For this exercise we calculated the mean nearest-neighbour distance and density of 14 crystals of three elements with PBEsol, using GPAW 26.7.0, and collected the results in the table. The mean atomic mass is included for comparison. It is taken from the formula and does not depend on the calculations.

```
crystal   structure  mean atomic mass (u)  mean nearest-neighbour distance (Å)  density (g/cm³)
Pb3TeSe2       C2/c                151.19                               3.0566              8.4
GaInTe2      P4/mmm                109.94                               2.9808              6.8
TaNbAs2        Imm2                105.92                               2.5991             10.3
ZrPtSi     P4_2/mmc                104.80                               2.6537              9.1
InCuPd2       P-6m2                 97.80                               2.5715              9.3
YInCu2      Heusler                 82.70                               2.8301              7.9
La2Ga8Co     P4/mmm                 81.32                               2.7977              7.0
TiIrSi2      P2_1/m                 74.06                               2.4282              8.8
NbCu6Mo       P-6m2                 71.27                               2.5687              9.2
PdPtF6          R-3                 51.94                               1.9854              6.5
GeSn3O8       I-42m                 46.40                               1.9407              7.1
Co3RuSi8      Pm-3m                 41.88                               2.3256              5.3
KSbO3         Fd-3m                 41.77                               2.1251              4.8
Li2TiNb      P4/mmm                 38.66                               2.6944              4.3
```

Crystals with a higher mean atomic mass mostly have a larger mean nearest-neighbour distance as well, although this is a tendency rather than a strict rule. Compare TiIrSi2 with Li2TiNb. Although TiIrSi2 has the higher mean atomic mass of the two (74.06 u against 38.66 u), its mean nearest-neighbour distance of 2.4282 Å is smaller than the 2.6944 Å of Li2TiNb.